### Poisson's ratio, maximum zone-centre phonon frequency without LO shift and lattice parameter a across crystals with the rock-salt structure

This entry covers 10 crystals with the rock-salt structure. Their Poisson's ratio, maximum zone-centre phonon frequency without LO shift and lattice parameter a come from PET-OMAD-S calculations run in UPET.

<table>
<tr><th>crystal</th><th>Poisson's ratio</th><th>max. phonon at Γ, no LO shift (cm⁻¹)</th><th>a (Å)</th></tr>
<tr><td>TlCl</td><td>0.38</td><td>79.12</td><td>6.3305</td></tr>
<tr><td>ScBi</td><td>0.25</td><td>194.08</td><td>5.9363</td></tr>
<tr><td>CdO</td><td>0.34</td><td>263.29</td><td>4.6976</td></tr>
<tr><td>InAs</td><td>0.33</td><td>124.95</td><td>5.6561</td></tr>
<tr><td>AlN</td><td>0.16</td><td>451.73</td><td>4.0471</td></tr>
<tr><td>NbC</td><td>0.28</td><td>516.89</td><td>4.4520</td></tr>
<tr><td>LaAs</td><td>0.40</td><td>109.63</td><td>6.1383</td></tr>
<tr><td>ScSb</td><td>0.27</td><td>213.62</td><td>5.8026</td></tr>
<tr><td>ScAs</td><td>0.26</td><td>235.23</td><td>5.4119</td></tr>
<tr><td>ZnO</td><td>0.32</td><td>248.94</td><td>4.2674</td></tr>
</table>

The lattice parameter a mostly falls as the maximum zone-centre phonon frequency without LO shift rises. ScBi does not fit this tendency. Its maximum zone-centre phonon frequency without LO shift is higher than that of InAs (194.08 cm⁻¹ against 124.95 cm⁻¹), yet its lattice parameter a is larger (5.9363 Å against 5.6561 Å).

In the series ScAs 5.4119 Å, ScSb 5.8026 Å, ScBi 5.9363 Å, only one element changes, moving down its group, and the lattice parameter a goes up at every step. Looking at the lattice parameter a, AlN is at the low end of the table with 4.0471 Å and TlCl at the high end with 6.3305 Å.